Below: mean nearest-neighbour distance and density for 10 crystals that contain nickel, as calculated with PBE in CP2K 2026.2.

| crystal | mean nearest-neighbour distance (Å) | density (g/cm³) |
|---|---|---|
| Ni2PdIrSi4 (Pm) | 2.351 | 8.1 |
| SrNi2Ge2 (I4/mmm) | 2.579 | 6.3 |
| Al6Ni4CuPt (Pm) | 2.513 | 7.1 |
| CaNiBN (P4/nmm) | 1.846 | 4.3 |
| NbNiMo2 (Heusler) | 2.703 | 9.4 |
| LuNiSb (half-Heusler) | 2.726 | 9.5 |
| Al4Ni3Pt (R3) | 2.446 | 7.6 |
| NiPdSi2 (Pmc2_1) | 2.352 | 6.7 |
| Li3NiC4 (Immm) | 1.748 | 2.6 |
| Ni3Pt3Si2 (Pmmm) | 2.596 | 13.1 |

A larger mean nearest-neighbour distance tended to go with a higher density in this table. Against this tendency, the density of SrNi2Ge2 (6.3 g/cm³) was lower than that of Ni2PdIrSi4 (8.1 g/cm³), even though SrNi2Ge2 had the larger mean nearest-neighbour distance (2.579 Å against 2.351 Å). At the top of the range for density stood Ni3Pt3Si2 with 13.1 g/cm³, and at the bottom stood Li3NiC4 with 2.6 g/cm³.